# A table of maximum zone-centre phonon frequency without LO shift and minimum optical phonon frequency for crystals of three elements

The table below collects the maximum zone-centre phonon frequency without LO shift and minimum optical phonon frequency of 10 crystals of three elements, all of them calculated with PET-OMAD-S in UPET 0.3.1.

| crystal | structure | max. phonon at Γ, no LO shift (cm⁻¹) | min. optical phonon at Γ (cm⁻¹) |
|---|---|---|---|
| TlCN2 | P6_3/mmc | 1927.51 | 28 |
| Sc2B3N5 | R3m | 1141.61 | -204 |
| Sc2AlN3 | Immm | 630.40 | 142 |
| HfTiN2 | P4/nmm | 624.56 | 110 |
| ScInO3 | R3c | 614.63 | 138 |
| Zr2SiGe | P2_1/m | 382.74 | 124 |
| Sr10Si3Ge3 | F222 | 348.22 | 17 |
| MgAg6Cl8 | Fm-3m | 267.59 | 28 |
| AgSnAs | P4_2/mmc | 267.26 | -50 |
| HfIrSb | half-Heusler | 162.52 | 155 |

The highest maximum zone-centre phonon frequency without LO shift in the table belongs to TlCN2 and the lowest to HfIrSb, the two values being 1927.51 cm⁻¹ and 162.52 cm⁻¹. The minimum optical phonon frequency and the maximum zone-centre phonon frequency without LO shift of these crystals do not appear to be related in any clear way. A mean maximum zone-centre phonon frequency without LO shift of 1081.02 cm⁻¹ is found for the 4 crystals that contain nitrogen, and of 340.49 cm⁻¹ for the rest. Where a phonon frequency in the table carries a negative sign, it denotes an imaginary mode, and such a mode shows that the crystal is not stable in the given structure.